Calculated substitution energy and distance to the site's neighbours of platinum-doped crystals

We start from a table of 19 platinum-doped crystals. For each one it gives the substitution energy and distance to the site's neighbours, as calculated with SevenNet-0 in SevenNet.

```
crystal,crystal structure,defect,substitution energy (eV),mean distance to neighbours (Å)
ZnS,wurtzite,"Pt-doped, cell of 36 atoms",1.45,2.352
InAgS2,I-42d,"Pt-doped, cell of 32 atoms",0.62,2.398
TiCo2,cubic Laves,"Pt-doped, cell of 24 atoms",-0.59,2.454
GdPd2P2,I4/mmm,"Pt-doped, cell of 25 atoms",0.17,2.469
CoNiSi4,P4/mmm,"Pt-doped, cell of 24 atoms",-0.09,2.479
CoIrSi4,P4/mmm,"Pt-doped, cell of 24 atoms",0.00,2.515
FeCo,CsCl type,"Pt-doped, cell of 32 atoms",0.46,2.568
HfSe2,–,"Pt-doped, sheet, cell of 36 atoms",3.65,2.576
KFe2As2,I4/mmm,"Pt-doped, cell of 25 atoms",-0.61,2.585
MgNi,CsCl type,"Pt-doped, cell of 32 atoms",-1.75,2.698
LiIr,WC type,"Pt-doped, cell of 36 atoms",-0.72,2.703
InNi3,Cu3Au type,"Pt-doped, cell of 32 atoms",-0.46,2.706
Nb2MnCoSb2,R3m,"Pt-doped, cell of 24 atoms",-0.30,2.740
Al5CuWMo,P4/mmm,"Pt-doped, cell of 32 atoms",-1.34,2.759
Al6CuAg,P4/mmm,"Pt-doped, cell of 32 atoms",-1.59,2.796
In4CuAg,I422,"Pt-doped, cell of 24 atoms",-1.28,2.828
MgRuSn4,I4/mcm,"Pt-doped, cell of 24 atoms",-0.72,2.909
In3Pd2,P-3m1,"Pt-doped, cell of 30 atoms",-0.01,2.940
Hf2Cu,I4/mmm,"Pt-doped, −0.8% biaxial strain in the (001) plane, cell of 27 atoms",-1.71,2.953
```

If we order the crystals by substitution energy, the distance to the site's neighbours mostly falls along the list. A case that runs against it is Pt-doped In3Pd2, whose substitution energy of -0.01 eV exceeds the -1.75 eV of Pt-doped MgNi, while its distance to the site's neighbours of 2.940 Å is larger than the value for Pt-doped MgNi, 2.698 Å. We see the same departure from the trend for Pt-doped HfSe2 and Pt-doped TiCo2. Although Pt-doped HfSe2 has a higher substitution energy than Pt-doped TiCo2 (3.65 eV versus -0.59 eV), its distance to the site's neighbours (2.576 Å) is larger than that of Pt-doped TiCo2 (2.454 Å). Averaged over the 4 crystals that contain copper, the distance to the site's neighbours is 2.834 Å, against 2.606 Å for the remaining crystals. Looking down the distance to the site's neighbours column, the largest value belongs to Pt-doped Hf2Cu (2.953 Å) and the smallest to Pt-doped ZnS (2.352 Å). We consider neutral defects only, with energies given for atoms exchanged with the pure elements.